# Substitution energy and change in volume per atom of germanium-doped crystals that contain phosphorus

Listed below are the substitution energy and change in volume per atom of 10 germanium-doped crystals that contain phosphorus. The values were calculated with VASP 6.6.1 at the r2SCAN level.

\begin{tabular}{lrrrr}
\hline
crystal & crystal structure & defect & substitution energy (eV) & change in volume (\%) \\
\hline
B3AsP2 & Pmm2 & Ge-doped, cell of 24 atoms & 2.901 & 4.731 \\
In3AsP2 & Pmm2 & Ge-doped, cell of 24 atoms & 1.566 & 0.089 \\
Al4PN3 & P3m1 & Ge-doped, cell of 32 atoms & 1.815 & -0.100 \\
AlGa2AsP2 & P3m1 & Ge-doped, cell of 24 atoms & 2.172 & 0.262 \\
Ga2InP3 & P3m1 & Ge-doped, cell of 24 atoms & 1.736 & 1.171 \\
Ga4SbAsP2 & Amm2 & Ge-doped, cell of 32 atoms & 1.111 & -0.055 \\
Al4As3P & R3m & Ge-doped, cell of 32 atoms & 2.487 & 1.059 \\
Al2Ga3As2P3 & Cm & Ge-doped, cell of 30 atoms & 2.360 & 0.523 \\
Al3AsPN & Imm2 & Ge-doped, cell of 30 atoms & 1.876 & 0.223 \\
AlInP2 & I-42d & Ge-doped, cell of 32 atoms & 1.545 & -0.806 \\
\hline
\end{tabular}

As a general tendency, crystals whose change in volume per atom is larger also have a higher substitution energy. An exception is provided by Ge-doped Ga2InP3 and Ge-doped AlGa2AsP2: Ge-doped Ga2InP3 has the larger change in volume per atom (1.171 % against 0.262 %), yet its substitution energy is lower (1.736 eV against 2.172 eV). Ge-doped In3AsP2 and Ge-doped Al4PN3 do not follow the tendency either. With 0.089 % against −0.100 %, the change in volume per atom of Ge-doped In3AsP2 is larger, but its substitution energy is lower (1.566 eV against 1.815 eV). The upper end of the change in volume per atom range is occupied by Ge-doped B3AsP2 (4.731 %) and the lower end by Ge-doped AlInP2 (−0.806 %). Neutral defects are considered, with energies referenced to the pure elements as the source and sink of atoms.